### Sheets that contain selenium compared by mean nearest-neighbour distance and minimum direct gap

The values in the following table, the mean nearest-neighbour distance and minimum direct gap of 10 sheets that contain selenium, were obtained from PBE+D4 calculations in CP2K.

| crystal | form | mean nearest-neighbour distance (Å) | minimum direct gap (eV) |
|---|---|---|---|
| InSe | 2 layers | 2.667 | 1.1 |
| Bi2SbAsTe5Se | 2 layers | 2.960 | 0.5 |
| In2SeS | single layer | 2.604 | 1.8 |
| Bi4Te2Se3S | single layer | 2.936 | 1.1 |
| As2Te2Se | single layer | 2.652 | 1.2 |
| Bi2As2Te2SeS3 | single layer | 2.695 | 0.8 |
| Ga2SeS | single layer | 2.410 | 2.3 |
| BiSbTe2Se | 2 layers | 3.011 | 0.5 |
| Bi2Sb2Te2SeS3 | single layer | 2.812 | 0.7 |
| Bi2Se3 | single layer | 2.910 | 1.3 |

The minimum direct gap and the mean nearest-neighbour distance largely run against each other: a larger minimum direct gap usually comes with a smaller mean nearest-neighbour distance. Bi2Se3 and InSe provide a counterexample. The minimum direct gap of Bi2Se3 is larger (1.3 eV against 1.1 eV), but the mean nearest-neighbour distance of Bi2Se3 is larger (2.910 Å against 2.667 Å). The mean nearest-neighbour distance ranges from 2.410 Å for Ga2SeS up to 3.011 Å for BiSbTe2Se.